### Bulk modulus, minimum optical phonon frequency, maximum zone-centre phonon frequency without LO shift and lattice thermal conductivity at 300 K of crystals that contain gallium

The table below lists the bulk modulus, minimum optical phonon frequency, maximum zone-centre phonon frequency without LO shift and lattice thermal conductivity at 300 K of 11 crystals that contain gallium, all calculated with PET-OMat-S+D3(BJ) in UPET 0.3.1.

| crystal | structure | bulk modulus (GPa) | min. optical phonon at Γ (cm⁻¹) | max. phonon at Γ, no LO shift (cm⁻¹) | lattice thermal conductivity at 300 K (W/(m K)) |
|---|---|---|---|---|---|
| Ga3InSb4 | P-43m | 46.9 | 37.1 | 211.18 | 11.8 |
| Ga4In3Sb7 | R3m | 43.4 | 19.7 | 213.08 | 6.5 |
| Ga5InSb6 | P3m1 | 48.4 | 24.8 | 217.92 | 6.0 |
| Ga4In2Sb3As3 | P3m1 | 53.6 | 25.9 | 252.80 | 11.4 |
| Ga4In3As7 | R3m | 59.5 | 25.5 | 259.97 | 11.6 |
| Ga7Sb3As4 | R3m | 57.2 | 27.8 | 261.58 | 13.2 |
| Ga5InAs6 | P3m1 | 63.0 | 31.5 | 268.35 | 13.6 |
| AlGaIn2As4 | P-4m2 | 61.5 | 46.1 | 353.45 | 15.6 |
| Ga4In3P7 | R3m | 72.4 | 33.8 | 376.86 | 28.4 |
| Ga5AsP4 | Imm2 | 78.0 | 70.3 | 383.73 | 41.3 |
| YGaN2 | P-4m2 | 131.2 | 162.7 | 591.24 | 23.8 |

Taken across the table, the crystals with the higher maximum zone-centre phonon frequency without LO shift mostly show the higher lattice thermal conductivity at 300 K too. Ga5InSb6 goes against this: its maximum zone-centre phonon frequency without LO shift is higher than that of Ga3InSb4 (217.92 cm⁻¹ against 211.18 cm⁻¹), yet its lattice thermal conductivity at 300 K is lower (6.0 W/(m K) against 11.8 W/(m K)). Of the crystals listed, 8 contain indium. Their mean lattice thermal conductivity at 300 K is 13.1 W/(m K), whilst the others come to 26.1 W/(m K).